### Volume per atom, lattice parameter c and formation energy across crystals of space group Pbcm that contain antimony

For 12 crystals of space group Pbcm that contain antimony, we calculated the volume per atom, lattice parameter c and formation energy with PBE, using VASP, and collect the results here. Mean atomic masses come from the chemical formulas, not from the calculations.

```
crystal,volume per atom (Å³),c (Å),mean atomic mass (u),formation energy (eV/atom)
RbKVSb,38.53,6.11,74.3,0.128
HfFeSb3,21.02,5.82,119.9,-0.154
TmCrBiSb2,24.48,6.17,134.7,-0.289
ErCrSb3,23.69,6.06,116.9,-0.392
TmFeSb3,22.47,6.00,118.0,-0.400
DyCrSb3,23.95,6.07,116.0,-0.418
PrCrSb3,25.42,6.16,111.6,-0.464
LaCrSb3,25.87,6.16,111.2,-0.500
DyVSb3,24.05,6.00,115.7,-0.504
LaFeSb3,24.73,6.10,112.0,-0.516
SmVSb3,24.74,6.04,113.3,-0.535
LaVSb3,25.97,6.09,111.0,-0.586
```

Crystals with a larger volume per atom tend to have a larger lattice parameter c as well. Compare LaVSb3 and TmCrBiSb2: LaVSb3 has the larger volume per atom, 25.97 Å³ against 24.48 Å³, yet its lattice parameter c of 6.09 Å is smaller than the 6.17 Å found for TmCrBiSb2. Averaged over the 3 entries that contain iron, the lattice parameter c is 5.97 Å. For the rest it is 6.10 Å.